All of the numbers in the following table come from calculations with r2SCAN, run in VASP. They give the elastic constant C11 and band gap of 11 crystals that contain tellurium.

| crystal | C11 (GPa) | band gap (eV) |
|---|---|---|
| PdTe (NiAs type) | 137.63 | 0.00 |
| Be2TeSe (I-42d) | 116.09 | 2.62 |
| PdTe2 (Pa-3) | 107.42 | 0.00 |
| Mg4TeS3 (P3m1) | 80.50 | 1.89 |
| Cd4TeSe3 (P3m1) | 68.87 | 0.55 |
| Cd2HgTe3 (I-4m2) | 63.27 | 0.53 |
| Hg2TeS (P3m1) | 62.37 | 0.00 |
| HgTe (wurtzite) | 58.49 | 0.00 |
| BeTeO4 (I-4) | 57.20 | 3.49 |
| SnTe2 (Fd-3m) | 38.27 | 0.00 |
| In2CdTe4 (I-4) | 35.89 | 1.33 |

If we sort the table by elastic constant C11, PdTe comes out on top with 137.63 GPa, and In2CdTe4 sits at the bottom with 35.89 GPa. Knowing the band gap of a crystal in this table does not tell us much about its elastic constant C11, since the two show no clear relation here.